# Table of Fermi velocity, volume per atom and maximum zone-centre phonon frequency without LO shift for crystals of the CsCl type

Below are the Fermi velocity, volume per atom and maximum zone-centre phonon frequency without LO shift of 10 crystals of the CsCl type. The calculations used r2SCAN as implemented in the unnamed code.

| crystal | mean Fermi velocity (×10⁵ m/s) | volume per atom (Å³) | max. phonon at Γ, no LO shift (cm⁻¹) |
|---|---|---|---|
| LaIn | 4.165 | 31.0 | 99.06 |
| LaHg | 3.079 | 29.7 | 73.12 |
| InSb | 11.963 | 26.9 | 68.01 |
| LuHg | 6.251 | 23.7 | 84.24 |
| MnHg | 8.388 | 18.5 | 137.38 |
| NbMo | 8.669 | 16.7 | 254.60 |
| WMo | 6.577 | 15.8 | 187.24 |
| AgRu | 3.640 | 15.3 | 221.14 |
| PtRu | 4.275 | 14.7 | 162.19 |
| CoMo | 5.054 | 13.5 | 229.71 |

The volume per atom ranges from 13.5 Å³ for CoMo to 31.0 Å³ for LaIn. There is a tendency for the maximum zone-centre phonon frequency without LO shift to be lower when the volume per atom is larger.

NbMo and PtRu go against this tendency. NbMo has the larger volume per atom (16.7 Å³ against 14.7 Å³), yet its maximum zone-centre phonon frequency without LO shift is higher: 254.60 cm⁻¹ against 162.19 cm⁻¹. LaIn is another exception: it has the larger volume per atom (31.0 Å³ against 26.9 Å³ for InSb), yet its maximum zone-centre phonon frequency without LO shift is higher (99.06 cm⁻¹ against 68.01 cm⁻¹). The 3 crystals that contain molybdenum have a mean volume per atom of 15.3 Å³, the others a mean of 22.8 Å³.